These are my PBE results from the unnamed code for 9 crystals that contain cadmium, listing the density and mean nearest-neighbour distance of each.

| crystal | structure | density (g/cm³) | mean nearest-neighbour distance (Å) |
|---|---|---|---|
| TmCd | CsCl type | 8.63 | 3.2757 |
| ZnCd3O4 | C2/m | 7.64 | 2.2697 |
| CdO | wurtzite | 6.31 | 2.2193 |
| CdO | zinc blende | 6.30 | 2.2233 |
| YCd4SbSO3 | P4mm | 6.11 | 2.3163 |
| Cd3Te2Se | Cm | 5.46 | 2.7609 |
| ZnCdTeSe | Pmm2 | 5.40 | 2.6108 |
| ZnCd3SeS3 | Amm2 | 4.73 | 2.4772 |
| ZnCd2Sb2P4 | P-42m | 4.67 | 2.6099 |

TmCd has the highest density in the table at 8.63 g/cm³, and ZnCd2Sb2P4 has the lowest density at 4.67 g/cm³. As far as I can tell, the mean nearest-neighbour distance doesn't follow the density here, in either direction. I get a mean density of 5.20 g/cm³ for the 3 crystals that contain selenium and 6.61 g/cm³ for all others.